### Comparison of formation energies across crystals of two elements

The table lists the formation energies of 7 crystals of two elements, calculated with r2SCAN in the unnamed plane-wave code. The mean atomic mass is not a computed result. It follows from the chemical formula.

```
crystal,structure,mean atomic mass (u),formation energy (eV/atom)
TiO2,baddeleyite,26.62,-3.291
V2O5,Pmmn,25.98,-2.466
NiAl,CsCl type,42.84,-0.676
LiH,zinc blende,3.97,-0.418
Ni3Ge,Pm-3m,62.18,-0.244
CoGa,CsCl type,64.33,-0.175
InSb,Cmcm,118.29,-0.066
```

A higher mean atomic mass generally goes with a higher formation energy. An exception is TiO2. With a higher mean atomic mass than LiH (26.62 u and 3.97 u), it has the lower formation energy (−3.291 eV/atom and −0.418 eV/atom). At the two ends of the range in formation energy stand InSb, with −0.066 eV/atom, and TiO2, with −3.291 eV/atom.